Results for crystals of space group P4/mmm: degree of spin polarisation near the Fermi level and maximum atomic spin moment

The table lists degree of spin polarisation near the Fermi level and maximum atomic spin moment for 8 crystals of space group P4/mmm, calculated with LDA in FLEUR MaX-R8.1. The geometries are those relaxed beforehand with PBE. The formula alone fixes the mean atomic mass, so no calculation enters that column.

```
crystal,degree of spin polarisation (%),max. spin moment of an atom (μB),mean atomic mass (u)
VRuN2,14,0.2,45.0
NiAgPt2,12,0.5,139.2
MnNi6Pd,31,3.0,64.2
Co7Cu,71,1.6,59.5
Mn2ZnCdO4,49,4.3,44.0
Al4CoRhIr2,7,0.2,81.8
MnNi6Pt,32,3.0,75.3
MnCdO2,65,4.4,49.8
```

Of all entries, Al4CoRhIr2 shows the lowest degree of spin polarisation near the Fermi level, 7 %, and Co7Cu the highest degree of spin polarisation near the Fermi level, 71 %. Sorting by degree of spin polarisation near the Fermi level roughly sorts by maximum atomic spin moment too: the higher the degree of spin polarisation near the Fermi level, the larger the maximum atomic spin moment, on the whole. Exceptions exist, among them Co7Cu and Mn2ZnCdO4. The degree of spin polarisation near the Fermi level of Co7Cu is higher (71 % versus 49 %), while its maximum atomic spin moment is smaller (1.6 μB versus 4.3 μB).